Computed with WC (SIESTA 5.4.2): minimum optical phonon frequency, elastic constant C12 and elastic constant C11 for 13 crystals that contain tellurium.

| crystal | structure | min. optical phonon at Γ (cm⁻¹) | C12 (GPa) | C11 (GPa) |
|---|---|---|---|---|
| HfRuTe | half-Heusler | 160.26 | 107.1 | 242 |
| GeTe | R3m | 78.26 | 26.1 | 116 |
| ZnSiTe3 | R3c | 47.11 | 55.5 | 88 |
| Hg3TeS2 | I-4m2 | 22.17 | 39.5 | 85 |
| CdPb2Te3 | P-3m1 | 51.02 | 33.4 | 75 |
| HgPb2Te3 | P-3m1 | 44.85 | 45.8 | 68 |
| Mg2HgTe2Se | P3m1 | 24.22 | 34.3 | 65 |
| BaTiTe3 | P6_3/mmc | -65.26 | 43.4 | 61 |
| Hg3PbTe4 | P-43m | 18.68 | 42.1 | 56 |
| MgHgTe2 | P3m1 | 28.19 | 32.6 | 55 |
| ZnPbTeSe | P3m1 | 19.31 | 27.1 | 48 |
| ZnSnTeSe | P3m1 | 18.50 | 26.3 | 47 |
| RbTlTe2 | P6_3/mmc | 23.00 | 25.6 | 35 |

A higher elastic constant C11 usually goes with a higher minimum optical phonon frequency. BaTiTe3 breaks the pattern relative to RbTlTe2, with a higher elastic constant C11 (61 GPa vs 35 GPa) but a lower minimum optical phonon frequency (-65.26 cm⁻¹ vs 23.00 cm⁻¹). The minimum optical phonon frequency ranges from -65.26 cm⁻¹ for BaTiTe3 to 160.26 cm⁻¹ for HfRuTe. The negative values here mark imaginary phonon frequencies, and those mean the structure isn't stable in this form.